The following values of density and mean nearest-neighbour distance were calculated for 10 crystals that contain selenium with PBE+D3(BJ), using VASP 6.6.1. The column of mean atomic mass follows from composition alone.

\begin{tabular}{lrrrr}
\hline
crystal & structure & density (g/cm³) & mean nearest-neighbour distance (Å) & mean atomic mass (u) \\
\hline
BiAs3Te4Se2 & R3m & 6.8 & 2.86 & 110.21 \\
GaIn3Te2Se2 & Cm & 5.5 & 2.66 & 103.42 \\
ScAuSe2 & P3m1 & 6.8 & 2.61 & 99.97 \\
NbWSe4 & Cm & 8.1 & 2.55 & 98.77 \\
ReWSe2S2 & Pm & 8.8 & 2.44 & 98.69 \\
Ga2Au2SeS3 & P3m1 & 6.8 & 2.50 & 88.57 \\
ZrTiTeSe3 & Pm & 5.9 & 2.62 & 83.93 \\
WMo3Se5S3 & P3m1 & 7.1 & 2.47 & 80.23 \\
Mo4Se3S5 & Cm & 6.0 & 2.43 & 65.08 \\
VInSe2O2 & P-6m2 & 6.2 & 2.41 & 59.28 \\
\hline
\end{tabular}

In most cases, a larger mean nearest-neighbour distance goes with a higher mean atomic mass. The tendency does not hold for ZrTiTeSe3 and NbWSe4. Although ZrTiTeSe3 has the larger mean nearest-neighbour distance, 2.62 Å compared with 2.55 Å, its mean atomic mass of 83.93 u is lower than the 98.77 u of NbWSe4. The mean nearest-neighbour distance ranges from 2.41 Å for VInSe2O2 to 2.86 Å for BiAs3Te4Se2. Although ReWSe2S2 and Mo4Se3S5 differ little in mean nearest-neighbour distance, with 2.44 Å and 2.43 Å, the mean atomic mass is 98.69 u for ReWSe2S2 and 65.08 u for Mo4Se3S5.